We calculated the band gap, mean nearest-neighbour distance and effective electron mass of 6 crystals of space group P1 that contain arsenic. The method was LDA, and the runs were done in SIESTA 5.4.2.

| crystal | band gap (eV) | mean nearest-neighbour distance (Å) | electron mass (mₑ) |
|---|---|---|---|
| Nb2SbAsO8 | 1.7 | 1.920 | 2.00 |
| Al3Ga4As7 | 1.2 | 2.445 | 0.07 |
| Ga6As3PN2 | 1.0 | 2.111 | 0.09 |
| AlGaIn2As2P2 | 0.6 | 2.433 | 0.07 |
| Ga4In4As3P5 | 0.6 | 2.428 | 0.05 |
| AlGa2In2As5 | 0.4 | 2.482 | 0.03 |

In the table, AlGa2In2As5 has the largest mean nearest-neighbour distance. That value is 2.482 Å. At the other end sits Nb2SbAsO8, with 1.920 Å. Put the mean nearest-neighbour distance next to the effective electron mass. Where the mean nearest-neighbour distance is larger, the effective electron mass is mostly smaller. Compare Al3Ga4As7 with Ga4In4As3P5. The mean nearest-neighbour distance is 2.445 Å for Al3Ga4As7 and 2.428 Å for Ga4In4As3P5. The effective electron mass is 0.07 mₑ for Al3Ga4As7 and 0.05 mₑ for Ga4In4As3P5. So here the trend breaks, since the effective electron mass of Al3Ga4As7 is larger.

Calculations like these do not tell us whether all of these crystals can be made. Some of them exist only on paper.